15 point defects in crystals that contain zinc, distance to the site's neighbours and change in volume per atom. All values calculated with PET-MAD-S 1.6 in UPET 0.3.1.

```json
[
  {"crystal": "Li4Zn4As3P", "crystal structure": "P-43m", "defect": "Cd-doped, cell of 24 atoms", "mean distance to neighbours (Å)": 2.6384, "change in volume (%)": 2.6},
  {"crystal": "ZnCuO2", "crystal structure": "P3m1", "defect": "11.1% Y", "mean distance to neighbours (Å)": 2.1918, "change in volume (%)": 3.4},
  {"crystal": "Cu2ZnSnSe4", "crystal structure": "I-42m", "defect": "25% Pt", "mean distance to neighbours (Å)": 2.4783, "change in volume (%)": 1.5},
  {"crystal": "Zn3Hg3Se2S4", "crystal structure": "P3m1", "defect": "Br-doped, cell of 36 atoms", "mean distance to neighbours (Å)": 2.9445, "change in volume (%)": 1.0},
  {"crystal": "CaMgZn4As4", "crystal structure": "P2/m", "defect": "Lu-doped, cell of 40 atoms", "mean distance to neighbours (Å)": 2.8949, "change in volume (%)": -0.7},
  {"crystal": "ZnAs", "crystal structure": "Pbca", "defect": "12.5% Ga", "mean distance to neighbours (Å)": 2.5889, "change in volume (%)": 0.7},
  {"crystal": "ZnGeAs2", "crystal structure": "I-42d", "defect": "In-doped, cell of 40 atoms", "mean distance to neighbours (Å)": 2.5961, "change in volume (%)": 1.0},
  {"crystal": "Mg2ZnCdO4", "crystal structure": "Cm", "defect": "Ga-doped, cell of 32 atoms", "mean distance to neighbours (Å)": 2.0487, "change in volume (%)": -1.9},
  {"crystal": "Mg2Zn2SiGeS8", "crystal structure": "C2/m", "defect": "In-doped, cell of 28 atoms", "mean distance to neighbours (Å)": 2.5867, "change in volume (%)": 2.2},
  {"crystal": "Mg3Zn4CdS8", "crystal structure": "Pm", "defect": "12.5% Al", "mean distance to neighbours (Å)": 2.3026, "change in volume (%)": 0.2},
  {"crystal": "La2Zn17", "crystal structure": "R-3m", "defect": "Zr-doped, cell of 38 atoms", "mean distance to neighbours (Å)": 3.2289, "change in volume (%)": -2.7},
  {"crystal": "Zn2Cd2SeS3", "crystal structure": "Pm", "defect": "25% In", "mean distance to neighbours (Å)": 2.5408, "change in volume (%)": 1.1},
  {"crystal": "ZnCdSn2As4", "crystal structure": "I-4", "defect": "In-doped, cell of 40 atoms", "mean distance to neighbours (Å)": 2.6544, "change in volume (%)": 1.5},
  {"crystal": "CdZnS2", "crystal structure": "P3m1", "defect": "5.56% I", "mean distance to neighbours (Å)": 2.8619, "change in volume (%)": 2.8},
  {"crystal": "ZnHgSe2", "crystal structure": "P3m1", "defect": "Cd-doped, cell of 32 atoms", "mean distance to neighbours (Å)": 2.6459, "change in volume (%)": 1.5}
]
```

In this table, distance to the site's neighbours does not follow change in volume per atom in any clear way. The change in volume per atom of ZnCuO2 with 11.1% Y, 3.4 %, is the largest in the table. That of Zr-doped La2Zn17, -2.7 %, is the smallest.